Mean nearest-neighbour distance and minimum direct gap for a set of single layers that contain sulfur

Listed below are the mean nearest-neighbour distance and minimum direct gap of 11 single layers that contain sulfur, as calculated with PBE in VASP.

```
crystal        mean nearest-neighbour distance (Å)  minimum direct gap (eV)
ScInS3                                       2.472                      1.2
Al4TeSeS2                                    2.396                      1.5
Zr2Sn2TeSe4S3                                2.593                      0.2
HfSnS4                                       2.562                      1.0
HfRe2MoSe4S4                                 2.458                      0.8
PtSn2SeS5                                    2.455                      2.0
Ga6Te3SeS2                                   2.488                      1.4
W2MoSeS5                                     2.427                      1.7
Bi2P2Te2SeS3                                 2.525                      0.6
CuInS2                                       2.513                      1.1
As2S3                                        2.323                      1.2
```

Crystals with a larger minimum direct gap mostly have a smaller mean nearest-neighbour distance, though not every pair follows this. Against this tendency, PtSn2SeS5 has a larger minimum direct gap than As2S3 (2.0 eV against 1.2 eV) but a larger mean nearest-neighbour distance (2.455 Å against 2.323 Å).